# Crystals that contain phosphorus: calculated volume per atom and maximum atomic spin moment

For 19 crystals that contain phosphorus, the volume per atom and maximum atomic spin moment were obtained from PBE+U calculations in VASP and are collected in the following table. The mean atomic mass was obtained from the formula and not from the calculations.

```
crystal,mean atomic mass (u),volume per atom (Å³),max. spin moment of an atom (μB)
BaFePO5 (C2),38.02,15.39,4.2
LiFe2P2O8 (Cm),23.74,10.83,4.3
Gd2Fe7P4 (Pmn2_1),63.79,13.64,6.9
Sr3Eu2Mg2P6 (Pbam),61.63,26.16,6.6
CrAsPO7 (P2_1),26.99,13.70,2.2
CdCoPO5 (C2),35.29,13.59,3.0
Gd2Fe12P7 (P-6),57.21,12.17,6.9
Co2PdP2O8 (P2_1/c),31.86,12.00,2.8
Na3CrP2O8 (C2/c),22.21,11.64,2.9
BaMn2P2O8 (P-3),33.63,16.51,4.6
SrCo2P2O8 (P-1),30.42,14.13,2.7
SrNiPO5 (C2),32.16,13.59,2.0
CrNi2P2O8 (P2_1/c),27.64,11.59,3.8
Eu2Fe12As4P3 (P-6),65.08,13.60,6.7
GdAsP2 (C2/m),73.53,20.34,6.9
LiFeP2O7 (P2_1),21.52,12.20,4.4
Ba2CoP2O8 (C2/m),40.27,16.61,2.7
MnTlPO4 (P2_1/c),50.61,15.87,4.6
Na3VP2O8 (C2/c),22.13,11.84,1.9
```

Averaged over the 14 crystals that contain oxygen, the maximum atomic spin moment is 3.3 μB. For the rest of the table, the average is 6.8 μB. On the whole, crystals with a higher mean atomic mass are found to have a larger maximum atomic spin moment. An exception is found for SrNiPO5 and LiFeP2O7. The mean atomic mass of SrNiPO5 is higher (32.16 u against 21.52 u), yet its maximum atomic spin moment is smaller (2.0 μB against 4.4 μB).